## Computed surface energy and mean nearest-neighbour distance of selected films with (10-10) faces

The table below gives the surface energy and mean nearest-neighbour distance of 13 films with (10-10) faces, all calculated with PET-MAD-S 1.6 in UPET 0.3.1.

| crystal | crystal structure | film | surface energy (J/m²) | mean nearest-neighbour distance (Å) |
|---|---|---|---|---|
| Re2C(10-10) | P6_3/mmc | 5.0 Å | 3.252 | 2.048 |
| PbSnS2(10-10) | R-3m | 8.3 Å | 0.334 | 2.658 |
| YIn2N3(10-10) | P-3m1 | 5.9 Å | 2.518 | 2.154 |
| In(10-10) | R-3m | 9.3 Å | 0.368 | 3.129 |
| Bi2Se(10-10) | P-3m1 | 10.8 Å | 0.440 | 2.899 |
| Ti2CN(10-10) | P-3m1 | 10.4 Å | 2.706 | 2.095 |
| HfTi2N3(10-10) | P-3m1 | 10.7 Å | 2.804 | 2.054 |
| ScAlN2(10-10) | R-3m | 3.5 Å | 2.442 | 1.935 |
| Mg5Pb(10-10) | P-62m | 9.6 Å | 0.770 | 3.126 |
| Ti2NbCN2(10-10) | P-3m1 | 7.9 Å | 2.899 | 2.025 |
| YAlPd(10-10) | P-62m | 6.2 Å | 1.492 | 2.703 |
| Ti3Be2Ga(10-10) | P-3m1 | 14.6 Å | 2.156 | 2.496 |
| CuAu2Sn3(10-10) | P-3m1 | 11.1 Å | 0.754 | 2.687 |

At one end of the range stands Re2C(10-10), with a surface energy of 3.252 J/m². At the other stands PbSnS2(10-10), with 0.334 J/m². There is a general tendency for the surface energy to be lower in crystals with a larger mean nearest-neighbour distance. One exception is Mg5Pb(10-10): its mean nearest-neighbour distance of 3.126 Å is larger than the 2.658 Å of PbSnS2(10-10), but its surface energy, 0.770 J/m², is higher than that of PbSnS2(10-10), 0.334 J/m². Among the entries, 3 crystals contain carbon. Their mean surface energy is 2.952 J/m², while that of the others is 1.408 J/m².